### Table of density of states near the Fermi level and work function for films with (010) faces

The following table covers 7 films with (010) faces. Their density of states near the Fermi level and work function are not measured values but results of r2SCAN+rVV10 calculations that I carried out with the unnamed code. All structures had first been relaxed using PBE.

| crystal | crystal structure | film | DOS within 0.2 eV of the Fermi level (states/eV per atom) | work function (eV) |
|---|---|---|---|---|
| Pt3Te2Se4(010) | C2/m | 3.9 Å | 0.156 | 5.36 |
| Ni2SiGe(010) | Pmc2_1 | 17.2 Å | 0.430 | 4.46 |
| NbSn2(010) | Fddd | 5.0 Å | 0.694 | 4.05 |
| Fe2CoNi(010) | Cm | 7.5 Å | 0.704 | 4.23 |
| Fe3CoNiPd(010) | Amm2 | 7.4 Å | 0.830 | 4.61 |
| Ni3RuN(010) | C2/m | 8.9 Å | 0.882 | 5.00 |
| NiPtRu2(010) | C2/m | 4.0 Å | 2.015 | 4.87 |

Sorting the crystals by work function does not bring their densities of states near the Fermi level into any recognizable pattern.